## Crystals of space group P1 that contain oxygen compared by volume per atom, band gap and density

We use the unnamed code to calculate, with PBE, the volume per atom, band gap and density of 13 crystals of space group P1 that contain oxygen. The table collects the results. Unlike the other columns, the mean atomic mass is not a calculated result but follows from the formula.

```
crystal         volume per atom (Å³)  band gap (eV)  mean atomic mass (u)  density (g/cm³)
Ba2V3Tl5O12                    23.02           2.81                    75              5.4
HfSi3O8                        18.51           5.02                    33              2.9
Sc3In5N4O4                     16.04           1.24                    52              5.4
Ta3Au2AsO13                    13.86           1.60                    64              7.7
Hf2O3                          13.54           0.27                    81              9.9
BaTiO3                         13.38           2.35                    47              5.8
Mg2Ti3O3                       13.30           0.00                    30              3.8
Be2SeO4                        12.24           3.49                    23              3.1
Hf6Al2O15                      12.12           4.16                    59              8.1
ZrTaSiBiO8                     12.02           3.05                    53              7.3
Ta3AlSn2Bi2O16                 11.95           2.68                    62              8.6
AlGa3O6                        11.83           2.44                    33              4.7
CaTa3AlSi3O16                  10.72           3.14                    40              6.1
```

- The band gap is largest for HfSi3O8 and smallest for Mg2Ti3O3: 5.02 eV against 0.00 eV.
- The mean atomic mass does not follow the band gap in any clear way across these crystals.
- The mean band gap comes to 3.74 eV for the 3 crystals that contain silicon, against 2.10 eV for the rest.